Here are 9 films with (110) faces with their electron affinity, band gap and ionisation energy. The values come from PBE calculations run in CP2K 2026.2. These runs start from structures that r2SCAN had already relaxed.

| crystal | crystal structure | film | electron affinity (eV) | band gap (eV) | ionisation energy (eV) |
|---|---|---|---|---|---|
| AlAs(110) | – | 14 Å, As at the surface | 4.423 | 0.9 | 5.3 |
| InAgS2(110) | I-42d | 4.2 Å | 3.983 | 2.1 | 6.1 |
| Ge(110) | diamond | 10.2 Å, H-capped | 3.614 | 0.7 | 4.4 |
| YPtSb(110) | half-Heusler | 4.6 Å | 3.287 | 0.2 | 3.5 |
| Li2VO2F(110) | C2/m | 7.9 Å | 2.749 | 0.5 | 3.2 |
| Li2SiO3(110) | Cmc2_1 | 13.7 Å | 2.384 | 4.5 | 6.9 |
| ZrHfO4(110) | I4_1/a | 7.1 Å | 2.269 | 3.7 | 5.9 |
| K2SiF6(110) | Fm-3m | 11.4 Å | 1.400 | 6.9 | 8.3 |
| LiF(110) | rock salt | 4.3 Å | 1.079 | 5.7 | 6.8 |

The electron affinity runs from 1.079 eV for LiF(110) up to 4.423 eV for AlAs(110). Band gap and electron affinity tend to move in opposite directions here. The crystals with a larger band gap mostly show a smaller electron affinity.

This does not hold for AlAs(110) and YPtSb(110), though: the band gap of AlAs(110) is larger (0.9 eV compared with 0.2 eV), yet its electron affinity is larger than that of YPtSb(110) (4.423 eV compared with 3.287 eV). The same thing happens with InAgS2(110) and Li2VO2F(110). With 2.1 eV, InAgS2(110) has the larger band gap (against 0.5 eV for Li2VO2F(110)), but its electron affinity is larger: 3.983 eV against 2.749 eV. Averaged over the 3 crystals that contain fluorine, the electron affinity is 1.743 eV. For the rest it is 3.327 eV.